The table lists the formation energy and volume per atom of 10 crystals that contain iron, calculated with MACE-MPA-0 in MACE. The mean atomic mass follows from the formula alone and was not calculated.

| crystal | structure | formation energy (eV/atom) | volume per atom (Å³) | mean atomic mass (u) |
|---|---|---|---|---|
| Li4Fe3MoP4 | Amm2 | -0.599 | 14.08 | 34.6 |
| Fe2Co21B6 | Fm-3m | -0.174 | 9.81 | 48.8 |
| FeNi2Si | Heusler | -0.244 | 11.44 | 50.3 |
| Zr2Mn3Fe3N2 | P-4m2 | -0.317 | 11.70 | 54.3 |
| FeNi | WC type | 0.015 | 11.41 | 57.3 |
| FeNi | Fmmm | -0.022 | 11.47 | 57.3 |
| FeCo2Ni2Ru | Pm | 0.100 | 11.69 | 65.4 |
| MnFeNi5Pt | Imma | -0.153 | 12.00 | 74.9 |
| FeNi4Au2 | R-3m | 0.213 | 13.49 | 97.8 |
| Fe2Ni4Ir3 | Imm2 | -0.011 | 12.53 | 102.6 |

Crystals with a higher mean atomic mass mostly have a higher formation energy as well. Compare MnFeNi5Pt and FeNi (WC type): the mean atomic mass of MnFeNi5Pt is higher (74.9 u against 57.3 u), but its formation energy is lower (-0.153 eV/atom against 0.015 eV/atom). The formation energy averages -0.015 eV/atom among the 7 crystals that contain nickel and -0.363 eV/atom among the rest. Of all entries, FeNi4Au2 has the highest formation energy (0.213 eV/atom) and Li4Fe3MoP4 the lowest formation energy (-0.599 eV/atom).